The values below are calculated with LDA in CP2K and cover the minimum direct gap, mean nearest-neighbour distance and elastic constant C12 of 13 crystals of space group P-3m1. Only the mean atomic mass derives from the formula itself, not from the calculations.

| crystal | mean atomic mass (u) | minimum direct gap (eV) | mean nearest-neighbour distance (Å) | C12 (GPa) |
|---|---|---|---|---|
| KTlBr2 | 101 | 2.946 | 3.212 | 18.54 |
| Sc2Se3 | 65 | 1.724 | 2.610 | 27.12 |
| Al2SeS | 41 | 2.253 | 2.363 | 28.06 |
| Y2Ge2Te5 | 107 | 0.879 | 2.941 | 19.34 |
| In2S3 | 65 | 0.904 | 2.556 | 42.56 |
| ScGa2InO6 | 40 | 2.374 | 1.967 | 166.20 |
| Sc2Ge2Se5 | 70 | 0.672 | 2.670 | 28.77 |
| SnSeS | 77 | 0.887 | 2.629 | 35.23 |
| Ga2SeS | 63 | 1.126 | 2.378 | 29.69 |
| Sc2AlN3 | 26 | 1.688 | 2.135 | 129.12 |
| Al2S3 | 30 | 1.704 | 2.340 | 48.88 |
| SiGe | 50 | 0.806 | 2.365 | 51.03 |
| In2SeS | 85 | 0.453 | 2.566 | 25.85 |

The elastic constant C12 ranges from 18.54 GPa for KTlBr2 to 166.20 GPa for ScGa2InO6. The elastic constant C12 mostly decreases as the mean nearest-neighbour distance increases: a larger mean nearest-neighbour distance usually comes with a lower elastic constant C12. The tendency does not hold for In2S3 and Al2SeS. With a mean nearest-neighbour distance of 2.556 Å, In2S3 exceeds Al2SeS (2.363 Å) in this respect, but its elastic constant C12 of 42.56 GPa is higher than that of Al2SeS, which is 28.06 GPa. Sc2Ge2Se5 also departs from the trend. It has the larger mean nearest-neighbour distance (2.670 Å against 2.566 Å for In2SeS), yet its elastic constant C12 is higher (28.77 GPa against 25.85 GPa). Moving one element down its group gives the series Al2SeS 28.06 GPa, Ga2SeS 29.69 GPa, In2SeS 25.85 GPa, but the elastic constant C12 does not change in one direction. For the 4 crystals that contain scandium, we find a mean elastic constant C12 of 87.80 GPa. The remaining crystals average 33.24 GPa.